## Films that contain lithium: density of states near the Fermi level and work function

This section collects density of states near the Fermi level and work function for 6 films that contain lithium. The values are results of rSCAN calculations carried out with GPAW. Before these calculations, all structures were relaxed with PBE.

| crystal | crystal structure | film | DOS within 0.2 eV of the Fermi level (states/eV per atom) | work function (eV) |
|---|---|---|---|---|
| LiAg(110) | CsCl type | 6.7 Å | 0.283 | 3.742 |
| LiAg2(0001) | P-3m1 | 13.7 Å | 0.285 | 4.044 |
| Li2CuGe(110) | F-43m | 8.5 Å | 0.373 | 4.100 |
| Li2ZnSi3(11-20) | P3m1 | 8.1 Å | 0.240 | 4.225 |
| LiAg2Ge(110) | Heusler | 11.4 Å | 0.213 | 4.360 |
| LiC6(10-10) | P6/mmm | 3.7 Å | 0.166 | 6.468 |

When the crystals are compared pairwise, the one with the higher density of states near the Fermi level mostly has the smaller work function. An exception is found in Li2CuGe(110) and LiAg(110). The density of states near the Fermi level is 0.373 states/eV per atom for Li2CuGe(110) and 0.283 states/eV per atom for LiAg(110), so Li2CuGe(110) has the higher density of states near the Fermi level, while its work function, 4.100 eV, is larger than that of LiAg(110), 3.742 eV. The largest work function in the table belongs to LiC6(10-10), at 6.468 eV, and the smallest to LiAg(110), at 3.742 eV.